Results for crystals of three elements: density and minimum direct gap

Using the unnamed code with r2SCAN+rVV10, I calculated the density and minimum direct gap of 13 crystals of three elements, as listed below.

```
crystal   structure  density (g/cm³)  minimum direct gap (eV)
WMoO4         P-6m2              8.4                    1.461
GeBi4Te7      P-3m1              7.4                    0.782
HfBrN          Pmmn              7.2                    2.514
Ba3SrO4       Pm-3m              5.8                    2.411
BiSbS3           Cm              5.5                    1.209
MgCo2O4        Pmmn              5.2                    1.469
In2AsP         P3m1              5.2                    0.487
ZnPbS2        P-6m2              5.0                    0.751
MgZn2Te3       P3m1              5.0                    1.904
CdZnS2         P3m1              4.5                    1.859
ZrSi6C7         R3m              3.7                    1.229
GaAlP2        P-4m2              3.2                    1.917
ScHO           Fddd              3.1                    2.553
```

The density ranged from 3.1 g/cm³ for ScHO up to 8.4 g/cm³ for WMoO4. There was no clear trend between the minimum direct gap and the density in this set. A close pair in minimum direct gap was WMoO4 and MgCo2O4, at 1.461 eV and 1.469 eV. Their density was not close at all: 8.4 g/cm³ and 5.2 g/cm³.